## The distance to the site's neighbours and change in volume per atom of point defects in crystals that contain tin

The table below lists the distance to the site's neighbours and change in volume per atom of 15 point defects in crystals that contain tin, all of which I calculated with PBE+D3(BJ) in VASP.

| crystal | crystal structure | defect | mean distance to neighbours (Å) | change in volume (%) |
|---|---|---|---|---|
| ZrSnS4 | P3m1 | 2.78% Sb | 3.010 | 0.367 |
| Sn2Te2SeS | P3m1 | 12.5% Bi | 2.826 | 0.883 |
| Sn5Se3S7 | P3m1 | 14.3% As | 2.818 | 0.941 |
| TiSn3Se8 | P-3m1 | In-doped, cell of 36 atoms | 2.738 | −1.181 |
| PtSnS4 | P2/m | 25% As, −2.25% biaxial strain in the (001) plane | 2.703 | 2.857 |
| Ge2SnPb | P-4m2 | 25% P | 2.680 | 0.268 |
| ZrHfSnS6 | P3m1 | Se-doped, cell of 36 atoms | 2.678 | 0.746 |
| PtSn2Se6 | P-3m1 | Ga-doped, cell of 36 atoms | 2.633 | −2.346 |
| ZrSnSe2S2 | P2/m | 12.5% P | 2.611 | −1.472 |
| Sn2Se3S | P-3m1 | 8.33% Nb | 2.609 | −0.542 |
| TaSnSe4 | P-3m1 | 25% As | 2.605 | −2.325 |
| PtSnSe2S2 | P3m1 | P-doped, cell of 24 atoms | 2.393 | −1.472 |
| TiSnTe2S2 | P3m1 | Ga-doped, cell of 24 atoms | 2.371 | −1.295 |
| SnO | Pmn2_1 | 25% Bi | 2.286 | −4.775 |
| CdSn5O6 | Pm | 8.33% N | 2.194 | −0.819 |

In general I found that a larger distance to the site's neighbours goes together with a larger change in volume per atom, but not in every case. An example that breaks the pattern is Ga-doped PtSn2Se6 compared with CdSn5O6 with 8.33% N. Its distance to the site's neighbours (2.633 Å) is larger than that of CdSn5O6 with 8.33% N (2.194 Å), and still its change in volume per atom (−2.346 %) is smaller than the −0.819 % of CdSn5O6 with 8.33% N.